# Calculated mean nearest-neighbour distances across crystals that contain barium

We run VASP with PBE on 16 crystals that contain barium and report their calculated mean nearest-neighbour distances in the table. The formula alone fixes the mean atomic mass, so the calculations do not affect it.

| crystal | mean atomic mass (u) | mean nearest-neighbour distance (Å) |
|---|---|---|
| BaNaPdH3 (P6_3/mmc) | 45.0 | 2.06 |
| BaTiTe3 (Pm) | 113.6 | 2.85 |
| Ba2CuS3 (P-6) | 72.4 | 2.51 |
| BaCl2 (Pnma) | 69.4 | 3.13 |
| BaSc2HfO6 (R32) | 50.2 | 2.07 |
| Ba2LaSbO6 (Fm-3m) | 63.1 | 2.27 |
| BaGaCuF6 (P312) | 42.7 | 2.05 |
| Ba2YNbO6 (Fm-3m) | 55.2 | 2.23 |
| Ba8Sb2AsP (Amm2) | 120.7 | 3.43 |
| Ba4Ti3SnO12 (R3m) | 50.2 | 2.11 |
| BaNiCuAs2 (I-4m2) | 81.9 | 2.63 |
| BaSrTi2Se6 (P4/mmm) | 79.5 | 2.73 |
| Ba2PbO4 (Pbam) | 78.0 | 2.37 |
| BaCu (P6_3/mmc) | 100.4 | 2.96 |
| BaZnSeO (Pm) | 74.4 | 2.28 |
| Ba2Hf2N3F3 (P4mm) | 73.1 | 2.24 |

Where the mean atomic mass is higher, the mean nearest-neighbour distance is usually larger too. BaNiCuAs2 and BaCl2 run against this tendency: BaNiCuAs2 has the higher mean atomic mass of the two (81.9 u against 69.4 u), yet its mean nearest-neighbour distance, 2.63 Å, is smaller than that of BaCl2, 3.13 Å. The mean nearest-neighbour distance reaches its maximum for Ba8Sb2AsP (3.43 Å) and its minimum for BaGaCuF6 (2.05 Å).